Results for crystals of space group Imm2 that contain sulfur: effective hole mass, density and effective electron mass

For 15 crystals of space group Imm2 that contain sulfur, the effective hole mass, density and effective electron mass were calculated with PBEsol using VASP. The results are given in the table below.

| crystal | hole mass (mₑ) | density (g/cm³) | electron mass (mₑ) |
|---|---|---|---|
| Mg5SeS4 | 0.8 | 2.35 | 0.237 |
| MgHg2S3 | 0.2 | 5.91 | 0.085 |
| Zn7SeS6 | 0.4 | 4.40 | 0.156 |
| Cd3TeSeS | 0.1 | 5.51 | 0.056 |
| Cd5SeS4 | 0.3 | 5.02 | 0.096 |
| Be2HgSeS2 | 0.7 | 5.55 | 0.470 |
| MgZn4Se4S | 0.3 | 4.69 | 0.122 |
| Zn2BeSeS2 | 0.4 | 4.26 | 0.196 |
| Mg2Hg3S5 | 0.3 | 5.56 | 0.112 |
| Zn7Se6S | 0.2 | 5.21 | 0.102 |
| LaSc3S6 | 0.5 | 3.58 | 0.601 |
| Mg2CdSe2S | 0.5 | 3.80 | 0.177 |
| ZnCd2Hg2S5 | 0.2 | 5.93 | 0.060 |
| Zn5Te2Se2S | 0.2 | 5.38 | 0.097 |
| Mg3Zn4Se4S3 | 0.4 | 3.94 | 0.159 |

When the crystals were compared pairwise, the one with the higher density usually had the smaller effective electron mass. For Be2HgSeS2 and Zn7SeS6, the relation was reversed: Be2HgSeS2 had the higher density (5.55 g/cm³, compared with 4.40 g/cm³), yet its effective electron mass (0.470 mₑ) was larger than that of Zn7SeS6 (0.156 mₑ).

With 5.93 g/cm³, ZnCd2Hg2S5 showed the highest density of all entries. At the other end, the density of Mg5SeS4 was 2.35 g/cm³. A similar density did not imply a similar effective electron mass: Cd3TeSeS (5.51 g/cm³) and Be2HgSeS2 (5.55 g/cm³) had values of effective electron mass of 0.056 mₑ and 0.470 mₑ, respectively.